Crystals of four elements and their calculated maximum atomic spin moment and formation energy

For 11 crystals of four elements, the maximum atomic spin moment and formation energy were obtained from PBEsol calculations carried out in VASP, and the results are compiled below. The mean atomic mass is not a calculated result but follows directly from the chemical formula.

```
crystal             mean atomic mass (u)  max. spin moment of an atom (μB)  formation energy (eV/atom)
FeCoPdRu (Pmmm)                       81                             2.441                       0.183
Mn2GaTlNi4 (R-3m)                     77                             3.383                      -0.064
Co2NiRhRu (Cm)                        76                             1.165                       0.095
Y2MnCo2Ni (Pmma)                      68                             2.192                      -0.189
NbCrWN3 (R32)                         62                             1.437                      -0.804
Mn2FeCoNi12 (Pmmm)                    58                             3.235                      -0.058
Ta2FeCuO7 (C2)                        54                             3.833                      -2.071
Hf2TiNbO8 (Cmm2)                      52                             0.446                      -3.236
Pr2TiCoO6 (Fm-3m)                     48                             2.063                      -2.817
Sr2MnTeO6 (I4/m)                      45                             4.280                      -2.127
Na2LiMnF6 (Fm-3m)                     22                             3.625                      -2.640
```

A broad positive correlation between formation energy and mean atomic mass is observed, with a higher formation energy mostly going together with a higher mean atomic mass. An exception is provided by Mn2FeCoNi12 and Y2MnCo2Ni: Mn2FeCoNi12 has the higher formation energy (-0.058 eV/atom against -0.189 eV/atom), yet its mean atomic mass is lower (58 u against 68 u). With 0.183 eV/atom, the formation energy of FeCoPdRu is the highest in the set. The lowest formation energy, -3.236 eV/atom, is calculated for Hf2TiNbO8.